Listed below are 13 point defects in crystals that contain tellurium together with their substitution energy and change in volume per atom. All values were calculated with PET-OMat-S using UPET 0.3.1.

| crystal | crystal structure | defect | substitution energy (eV) | change in volume (%) |
|---|---|---|---|---|
| Na2Te | Pnma | As-doped, cell of 24 atoms | 2.23 | -1.767 |
| Zn3HgTe2S2 | P3m1 | Sb-doped, cell of 48 atoms | 1.24 | -0.086 |
| CdPbTe2 | R-3m | Sb-doped, cell of 28 atoms | 1.12 | -0.204 |
| Cd5Te4Se | R3m | As-doped, cell of 40 atoms | 1.11 | -0.855 |
| In2TeSe | R-3m | P-doped, cell of 28 atoms | 0.75 | -1.806 |
| GeSnTeS | R3m | Sb-doped, cell of 28 atoms | 0.68 | -0.728 |
| PtTeSe | P-3m1 | Nb-doped, cell of 24 atoms | 0.50 | 13.122 |
| AlAgTe2 | I-42d | In-doped, cell of 40 atoms | 0.30 | 1.071 |
| In2SnTe | I-42d | Zn-doped, cell of 32 atoms | 0.26 | -1.704 |
| Cu4Te3Se | P-6m2 | As-doped, cell of 32 atoms | 0.12 | -1.316 |
| Mn3PdTe4 | C2/m | Ni-doped, cell of 32 atoms | -0.01 | -1.376 |
| Ga3Te4 | Fd-3m | Al-doped, cell of 28 atoms | -0.59 | -0.424 |
| GeSb2Te2Se2 | R-3m | Br-doped, cell of 28 atoms | -0.67 | 5.071 |

In this table, change in volume per atom and substitution energy do not appear to be related in any clear way. Of all crystals in the table, P-doped In2TeSe has the smallest change in volume per atom (-1.806 %) and Nb-doped PtTeSe the largest (13.122 %).

In the defect energies, the defects are neutral and the atoms are exchanged with the pure elements.